Below you'll find band gaps of 14 crystals that contain barium, as calculated with LDA in VASP. Before these runs, all structures were relaxed with PBEsol. Unlike the other columns, the mean atomic mass follows from the formula alone.

| crystal | mean atomic mass (u) | band gap (eV) |
|---|---|---|
| CsBa (C2/m) | 135 | 0.00 |
| BaRu2As2 (I4/mmm) | 98 | 0.00 |
| Ba2Ag2CS (P-6m2) | 89 | 0.00 |
| BaCdAsF (P4/nmm) | 86 | 0.82 |
| BaTa3O6 (R3m) | 78 | 0.00 |
| BaSnS3 (P6_3/mmc) | 70 | 0.20 |
| Ba2CuTeO6 (I4/mmm) | 56 | 0.00 |
| Ba2VSiS6 (P-3m1) | 55 | 0.00 |
| Ba2TiSnO6 (Pmm2) | 54 | 2.05 |
| BaSrZrSnO6 (F-43m) | 53 | 4.26 |
| BaCaSn2O6 (P4/mmm) | 51 | 1.23 |
| BaNaCeAsO6 (F-43m) | 47 | 1.71 |
| BaCaZr2O6 (Imm2) | 46 | 3.67 |
| BaCaZr2O6 (P4/mmm) | 46 | 3.16 |

Mean band gap: 3.70 eV for the 3 crystals that contain zirconium, 0.55 eV for all the others. By and large, the mean atomic mass is lower for crystals whose band gap is larger. Against the tendency, BaCdAsF and Ba2VSiS6 stand the other way round in mean atomic mass: BaCdAsF has the larger band gap (0.82 eV vs. 0.00 eV), but a mean atomic mass of 86 u, which is higher than 55 u.